Listed below are 12 crystals that contain germanium with their effective electron mass and band gap. All values were computed with PBE+D3 using CP2K. All structures had been relaxed with PBE before these calculations.

```
crystal     structure  electron mass (mₑ)  band gap (eV)
Si3Ge3N8         Imm2               0.365            2.1
SiGeN2O            Cm               0.460            3.4
Zn2GeSnN4          Pc               0.105            0.8
NaGe3P3        Pmc2_1               0.404            1.1
Si3GeSn2N8         Pm               0.323            1.9
Ge3Sn3N8           R3               0.144            0.5
SiGeSn2O8          P3               0.511            2.6
Si5GeN8           I-4               0.797            3.6
Ge2SnN4        P2_1/m               0.172            1.0
Li4SiGeS6          Cm               0.903            2.3
In2Ge2O7         C2/m               0.220            1.7
Ge2SiN4           R3m               0.369            1.9
```

A larger effective electron mass generally goes with a larger band gap. An exception is NaGe3P3. With a larger effective electron mass than Si3GeSn2N8 (0.404 mₑ and 0.323 mₑ), it has the smaller band gap (1.1 eV and 1.9 eV).